Elastic constant C11, longitudinal speed of sound and volume per atom for crystals that contain nickel

Below are 11 crystals that contain nickel with their elastic constant C11, longitudinal speed of sound and volume per atom. All values come from PET-OMat-S calculations run in UPET 0.3.1.

| crystal | structure | C11 (GPa) | longitudinal speed of sound (km/s) | volume per atom (Å³) |
|---|---|---|---|---|
| Mn4In5Ni | P4/mmm | 112.6 | 3.7 | 17.110 |
| InNiSn | half-Heusler | 130.9 | 3.9 | 20.166 |
| InNiCu2 | P4/mmm | 161.6 | 4.6 | 13.751 |
| Ni2PCl | P-4m2 | 110.6 | 4.7 | 15.701 |
| SrNi5 | P6/mmm | 167.2 | 5.1 | 14.378 |
| CoNi2PtSi2 | P3m1 | 322.1 | 5.3 | 11.796 |
| TaNiSi | half-Heusler | 278.0 | 5.4 | 15.085 |
| FeCoNi2 | R-3m | 310.0 | 5.7 | 10.999 |
| Ni2RhRu | P3m1 | 377.5 | 5.8 | 12.587 |
| Mn4Co3Ni | P4/mmm | 236.1 | 5.8 | 11.821 |
| NiRu2Si6 | I4/mmm | 192.4 | 6.2 | 14.641 |

At the two ends of the volume per atom range are InNiSn, with 20.166 Å³, and FeCoNi2, with 10.999 Å³. Crystals with a higher elastic constant C11 mostly have a smaller volume per atom.

TaNiSi and InNiCu2 break the pattern. TaNiSi has the higher elastic constant C11, 278.0 GPa to 161.6 GPa, but its volume per atom is larger, 15.085 Å³ to 13.751 Å³. A further case is InNiSn against Ni2PCl: elastic constant C11 of 130.9 GPa for InNiSn and 110.6 GPa for Ni2PCl, so InNiSn has the higher elastic constant C11, whereas the volume per atom of InNiSn is larger (20.166 Å³ against 15.701 Å³). Averaged over the 3 crystals that contain cobalt, the volume per atom is 11.539 Å³. For the rest it is 15.427 Å³.